### Films with (001) faces: work function and density of states near the Fermi level

The table lists the work function and density of states near the Fermi level of 9 films with (001) faces, as calculated with r2SCAN+rVV10 in VASP 6.6.1. Structural relaxation was carried out in advance with PBE.

| crystal | crystal structure | film | work function (eV) | DOS within 0.2 eV of the Fermi level (states/eV per atom) |
|---|---|---|---|---|
| Ta3Si4Ge2(001) | C2 | 6.7 Å | 4.3 | 0.75 |
| Zr2HfCN2(001) | Immm | 9.8 Å | 2.5 | 0.38 |
| PdSbS(001) | P2_13 | 6.3 Å | 5.0 | 0.43 |
| CoWP(001) | Pnma | 6.7 Å | 4.4 | 0.61 |
| NiSb2(001) | Pnnm | 7.8 Å | 4.8 | 0.54 |
| CrTe(001) | rock salt | 17.2 Å | 4.3 | 0.40 |
| AlPt(001) | P2_13 | 4.9 Å | 4.8 | 0.37 |
| RhRuO4(001) | P2_1/c | 10.3 Å | 5.6 | 0.46 |
| Nb3Mo4(001) | C2/m | 7.1 Å | 3.7 | 0.98 |

Among the crystals listed, RhRuO4(001) has the largest work function, at 5.6 eV, and Zr2HfCN2(001) the smallest, at 2.5 eV. The values in the table give no indication of a clear link between the density of states near the Fermi level and the work function.